Calculations with PBE in VASP supplied the mean nearest-neighbour distance, density and formation energy shown for the 10 crystals that contain aluminium in this table. No calculation lies behind the mean atomic mass, which is determined by the composition given in the formula.

```
crystal     structure  mean nearest-neighbour distance (Å)  density (g/cm³)  mean atomic mass (u)  formation energy (eV/atom)
LiAlSiGeO6         C2                                1.736             3.63                  23.1                       -2.43
Al2In5Sb7         R3m                                2.792             5.07                 105.7                       -0.12
AlCu2IN2        I-4m2                                2.159             6.17                  51.5                        0.05
Y6AlGaN8         C2/m                                2.337             5.78                  46.4                       -1.34
Sc2AlBN4           Cm                                1.766             3.34                  23.0                       -1.14
Al4In4P7N          Cm                                2.328             3.75                  49.9                       -0.36
Nb2AlCo         F-43m                                2.723             7.26                  67.9                        0.02
KTaAl2O6         P4mm                                2.001             5.21                  37.0                       -2.36
AlFeSbN          P3m1                                2.059             5.66                  54.6                        0.12
AlGaInN3         Pmm2                                1.964             5.56                  42.3                       -0.55
```

Of the crystals in the table, Al2In5Sb7 has the largest mean nearest-neighbour distance, at 2.792 Å, and LiAlSiGeO6 has the smallest, at 1.736 Å. Sorting the table by mean atomic mass shows the mean nearest-neighbour distance changing in the same direction in most cases, if not in all. Not every pair follows it, however. For AlFeSbN the mean atomic mass is 54.6 u and for Y6AlGaN8 it is 46.4 u, so AlFeSbN has the higher mean atomic mass, but its mean nearest-neighbour distance of 2.059 Å is smaller than the 2.337 Å found for Y6AlGaN8.

PBE usually gives volumes slightly larger than measured, and so densities slightly too low.